Calculated values of outward shift of the neighbours and maximum shift of a host atom are given for 6 tungsten vacancies in crystals that contain germanium. All calculations were carried out in UPET at the PET-MAD-S 1.6 level.

| crystal | crystal structure | defect | mean outward shift of neighbours (Å) | max. shift of a host atom (Å) |
|---|---|---|---|---|
| W3Si5Ge | Cm | W vacancy (next to 10 Si), cell of 26 atoms | -0.046 | 0.067 |
| W2Si3Ge | Cmmm | W vacancy (next to 10 Si), cell of 23 atoms | -0.034 | 0.043 |
| W4Si7Ge | Amm2 | W vacancy (next to 3 Ge and 7 Si), cell of 35 atoms | -0.025 | 0.205 |
| WGe2 | I4/mmm | W vacancy, cell of 47 atoms | -0.034 | 0.044 |
| WSiGe | Cm | W vacancy (next to 8 Ge and 2 Si), cell of 35 atoms | -0.042 | 0.135 |
| WMoSi2Ge2 | P4mm | W vacancy, cell of 23 atoms | -0.023 | 0.068 |

The smallest outward shift of the neighbours was calculated for the W vacancy in W3Si5Ge, -0.046 Å, whereas the W vacancy in WMoSi2Ge2 reaches the largest outward shift of the neighbours in the set, -0.023 Å. For the crystals listed here, the maximum shift of a host atom and the outward shift of the neighbours appear to be unrelated. The maximum shift of a host atom hardly distinguishes the W vacancy in W3Si5Ge from the W vacancy in WMoSi2Ge2, at 0.067 Å and 0.068 Å, whereas their outward shifts of the neighbours differ markedly, -0.046 Å against -0.023 Å.